This table gives density and volume per atom for 15 crystals that contain oxygen. None of these values are measured. They come from PBE calculations carried out in VASP 6.6.1. The mean atomic mass in the table is not a result of the calculations. It follows directly from the formula.

```
crystal            density (g/cm³)  volume per atom (Å³)  mean atomic mass (u)
LaHfO (P-3m1)                 7.78                 23.73                   111
La2Hf3O3 (I4/mmm)             8.13                 22.00                   108
Cd2Cu2O (P-3m1)               7.98                 15.32                    74
TeO (NiAs type)               6.59                 18.08                    72
PbO3 (Cu3Au type)             9.29                 11.40                    64
KNaBi2O6 (P4/mmm)             6.25                 15.31                    58
ZrO (P4/mmm)                  5.89                 15.11                    54
MgCd2SO2 (P4mm)               4.52                 19.17                    52
HfSiO4 (I-42m)                6.97                 10.74                    45
MgNb2O4 (spinel)              5.51                 11.80                    39
ZrO5 (P-62m)                  4.62                 10.26                    29
Zn2HO4 (I4/mmm)               5.15                  9.01                    28
Si2O (Ama2)                   2.97                 13.47                    24
Be2SeO4 (Fmmm)                2.37                 16.11                    23
LiO (NiAs type)               2.39                  7.98                    11
```

The volume per atom and the mean atomic mass tend to go together in this table: a larger volume per atom usually comes with a higher mean atomic mass. The trend does not hold for Be2SeO4 and PbO3. The volume per atom is 16.11 Å³ for Be2SeO4 and 11.40 Å³ for PbO3, while the mean atomic mass is 23 u and 64 u respectively, so the mean atomic mass of Be2SeO4 is lower. If we separate out the 3 crystals that contain hafnium, their mean volume per atom comes to 18.82 Å³, against 13.59 Å³ for the rest.